For 10 crystals of space group P4/mmm that contain nickel I calculated the formation energy, maximum atomic spin moment and degree of spin polarisation near the Fermi level with PBEsol, using GPAW, and the following table sets out the results.

| crystal | formation energy (eV/atom) | max. spin moment of an atom (μB) | degree of spin polarisation (%) |
|---|---|---|---|
| MnCo2Ni2Ru5 | 0.2779 | 2.429 | 33 |
| MnFe5Co2Ni2 | 0.0644 | 2.680 | 43 |
| Fe5Co2NiPt2 | −0.0639 | 2.723 | 53 |
| Fe3Ni | 0.0458 | 2.600 | 53 |
| Fe3Ni4Pt | −0.0891 | 2.777 | 54 |
| FeNiO2 | −0.6738 | 3.669 | 58 |
| MnCoNi6 | −0.0291 | 3.114 | 58 |
| VCo4Ni5 | 0.0838 | 1.759 | 70 |
| Co6NiPt | −0.0104 | 1.753 | 70 |
| CoNi6Pt | −0.0226 | 1.808 | 71 |

The formation energy ranges from −0.6738 eV/atom for FeNiO2 up to 0.2779 eV/atom for MnCo2Ni2Ru5. As a rough rule, the higher the formation energy, the smaller the maximum atomic spin moment, with some exceptions. I would point to MnCo2Ni2Ru5 and Co6NiPt as a case that goes against this. Although MnCo2Ni2Ru5 has the higher formation energy (0.2779 eV/atom, compared with −0.0104 eV/atom), its maximum atomic spin moment (2.429 μB) is larger than that of Co6NiPt (1.753 μB). Of the crystals in the table, 7 contain cobalt. Their mean formation energy is 0.0429 eV/atom, against −0.2390 eV/atom for the remaining ones.